# Band gap, volume per atom and elastic constant C13 for a set of crystals of four elements

The band gap, volume per atom and elastic constant C13 given here for 8 crystals of four elements are calculated values, obtained with PBEsol+U in the unnamed plane-wave code.

```
crystal      structure  band gap (eV)  volume per atom (Å³)  C13 (GPa)
KLaZr2O6        P4/mmm           3.02                 13.90      100.6
Mg3Zn2CdO6        P31m           1.56                 12.51       96.4
Ba2ZrTiO6       P4/mmm           2.21                 13.63       93.5
KLaSn2O6        P4/mmm           1.50                 13.36       93.0
HfTiPb2O6         P4mm           2.39                 13.39       87.0
Ba2ZrSnO6       P4/mmm           2.38                 14.31       85.8
Ba2ZrHfO6       P4/mmm           3.29                 14.49       82.7
Mg3Zn2CdSe6       P31m           1.55                 25.18       36.5
```

A larger volume per atom is in general accompanied by a lower elastic constant C13. The tendency is not followed by KLaZr2O6 and KLaSn2O6. Although the volume per atom of KLaZr2O6 is larger (13.90 Å³ against 13.36 Å³), its elastic constant C13 is higher than that of KLaSn2O6 (100.6 GPa against 93.0 GPa). With 100.6 GPa, the elastic constant C13 of KLaZr2O6 is the highest in the table. That of Mg3Zn2CdSe6, 36.5 GPa, is the lowest.